The data set covers 14 crystals of space group Cm. Their formation energy, volume per atom and density are computed values, from PBEsol calculations run in GPAW 26.7.0.

| crystal | formation energy (eV/atom) | volume per atom (Å³) | density (g/cm³) |
|---|---|---|---|
| MgTiSe3 | -1.05 | 22.024 | 4.7 |
| TaNbAs2P2 | -0.66 | 16.648 | 8.1 |
| Al2InAsP2 | -0.42 | 22.762 | 3.7 |
| LiBSe2 | -0.36 | 19.188 | 3.8 |
| ZnHg3S4 | -0.35 | 23.857 | 6.9 |
| TaAl7CuMo2 | -0.23 | 14.890 | 6.3 |
| Ga3In2SbAs4 | -0.22 | 26.047 | 5.5 |
| Hg2SeS | -0.22 | 27.306 | 7.8 |
| GeSnSb4Se8 | -0.21 | 26.864 | 5.8 |
| Ge3TeSeS | -0.20 | 22.332 | 5.7 |
| Ge4SnTe3Se2 | -0.18 | 25.253 | 6.2 |
| Cu4GeSnTe6 | -0.08 | 27.044 | 6.2 |
| MnHgTe2 | -0.03 | 31.632 | 6.7 |
| Ge5Pb3 | 0.26 | 27.340 | 7.5 |

On the whole, formation energy and volume per atom rise together: where the formation energy is higher, the volume per atom tends to be larger as well. One counter-example is Ge4SnTe3Se2, whose formation energy of -0.18 eV/atom is higher than the -0.22 eV/atom of Hg2SeS. Even so, its volume per atom is smaller, at 25.253 Å³ compared with 27.306 Å³. Likewise, TaAl7CuMo2 has a higher formation energy than MgTiSe3 (-0.23 eV/atom versus -1.05 eV/atom), whilst its volume per atom is smaller (14.890 Å³ versus 22.024 Å³). At 31.632 Å³, the volume per atom of MnHgTe2 is the largest in the table, whereas that of TaAl7CuMo2, at 14.890 Å³, is the smallest.